This table gives calculated values of density of states near the Fermi level, defect formation energy and maximum shift of a host atom for 7 point defects in crystals that contain aluminium. The calculations were done with PBEsol in GPAW.

```
crystal   crystal structure                                                defect  DOS within 0.4 eV of the Fermi level (states/eV per atom)  defect formation energy (eV)  max. shift of a host atom (Å)
Al6CuPt              P4/mmm     Cu-on-Al antisite (site 1 of 3), cell of 32 atoms                                                       0.37                          0.14                            0.1
Ti3Al8Mo               Amm2                      C interstitial, cell of 37 atoms                                                       0.55                          0.24                            0.1
Al6Cu3Pt               P3m1            Cu vacancy (site 2 of 3), cell of 29 atoms                                                       0.25                          0.52                            0.1
Al5Cu                 P-3m1            Al vacancy (site 2 of 3), cell of 23 atoms                                                       0.37                          0.57                            0.1
Al6Fe                  Cmcm                      B interstitial, cell of 29 atoms                                                       0.37                          1.52                            0.3
Al5Co2             P6_3/mmc  Al vacancy (next to 6 Al and 6 Co), cell of 27 atoms                                                       0.43                          2.40                            0.2
AlAg                   R-3m                     Ag interstitial, cell of 33 atoms                                                       0.32                          2.55                            0.6
```

The maximum shift of a host atom and the defect formation energy tend to rise together in this table, although not without exception. Not every pair follows this. The defect formation energy of the B interstitial in Al6Fe (1.52 eV) is lower than that of the Al vacancy in Al5Co2 (2.40 eV), even though the B interstitial in Al6Fe has a larger maximum shift of a host atom, 0.3 Å against 0.2 Å. If we pick out the 3 crystals that contain copper, their average defect formation energy is 0.41 eV. For the others, it is 1.68 eV. Of the crystals in the table, the Ag interstitial in AlAg has the highest defect formation energy, at 2.55 eV, and the Cu-on-Al antisite in Al6CuPt has the lowest, at 0.14 eV.